### Crystals of space group R-3m compared by longitudinal speed of sound and shear modulus

Using UPET with PET-OMat-S, we computed the longitudinal speed of sound and shear modulus of 15 crystals of space group R-3m. The table summarizes the results.

```json
[
  {"crystal": "SrCa", "longitudinal speed of sound (km/s)": 3.139, "shear modulus (GPa)": 6},
  {"crystal": "NaAgCl2", "longitudinal speed of sound (km/s)": 3.412, "shear modulus (GPa)": 8},
  {"crystal": "Cd4SnSe5", "longitudinal speed of sound (km/s)": 3.688, "shear modulus (GPa)": 25},
  {"crystal": "AuAsO2", "longitudinal speed of sound (km/s)": 3.974, "shear modulus (GPa)": 22},
  {"crystal": "Sc4GaPt3", "longitudinal speed of sound (km/s)": 4.110, "shear modulus (GPa)": 30},
  {"crystal": "Ta2Nb2WGe5", "longitudinal speed of sound (km/s)": 4.322, "shear modulus (GPa)": 33},
  {"crystal": "Mg6Sb3As", "longitudinal speed of sound (km/s)": 4.436, "shear modulus (GPa)": 21},
  {"crystal": "Ta6Al7", "longitudinal speed of sound (km/s)": 5.175, "shear modulus (GPa)": 85},
  {"crystal": "Ru4Mo3", "longitudinal speed of sound (km/s)": 6.021, "shear modulus (GPa)": 105},
  {"crystal": "Co2Ni3Si10", "longitudinal speed of sound (km/s)": 6.632, "shear modulus (GPa)": 49},
  {"crystal": "V2PN", "longitudinal speed of sound (km/s)": 7.510, "shear modulus (GPa)": 71},
  {"crystal": "MgCoO2", "longitudinal speed of sound (km/s)": 7.547, "shear modulus (GPa)": 102},
  {"crystal": "ZrTi2WC4", "longitudinal speed of sound (km/s)": 7.924, "shear modulus (GPa)": 179},
  {"crystal": "ZrV4N5", "longitudinal speed of sound (km/s)": 8.085, "shear modulus (GPa)": 115},
  {"crystal": "Al6InN7", "longitudinal speed of sound (km/s)": 9.736, "shear modulus (GPa)": 165}
]
```

Broadly, a higher shear modulus goes with a higher longitudinal speed of sound in this set. Despite a shear modulus of 25 GPa, higher than the 21 GPa of Mg6Sb3As, Cd4SnSe5 has a longitudinal speed of sound of 3.688 km/s, which is lower than the 4.436 km/s of Mg6Sb3As.